The mean nearest-neighbour distance and density of crystals that contain nitrogen, as calculated

All values in the table come from LDA calculations in VASP, and they cover the mean nearest-neighbour distance and density of 14 crystals that contain nitrogen.

| crystal | structure | mean nearest-neighbour distance (Å) | density (g/cm³) |
|---|---|---|---|
| TaW5N6 | C2/m | 2.17 | 16.483 |
| Sc3Ga2N5 | I4/mmm | 2.15 | 5.531 |
| Zr5Hf3N8 | P-6m2 | 2.25 | 10.023 |
| AlGa2N3 | Immm | 2.05 | 6.527 |
| AlIn3N4 | P3m1 | 2.04 | 6.395 |
| GaIn5N6 | Cm | 2.07 | 7.003 |
| HfN | zinc blende | 2.09 | 11.346 |
| RbGaCuN2 | P-4m2 | 2.18 | 4.948 |
| HfTiCN | P3m1 | 2.17 | 9.925 |
| ZrTi2N | Cmmm | 2.09 | 5.811 |
| TaNb2CN2 | C2 | 2.21 | 10.544 |
| InN | wurtzite | 2.14 | 7.080 |
| Y2ScAlN4 | R-3m | 2.24 | 5.399 |
| HfTi6N7 | I4/mmm | 2.08 | 7.054 |

The largest mean nearest-neighbour distance belongs to Zr5Hf3N8 (2.25 Å), while AlIn3N4 has the smallest (2.04 Å). The density and the mean nearest-neighbour distance don't seem to be related in any clear way here.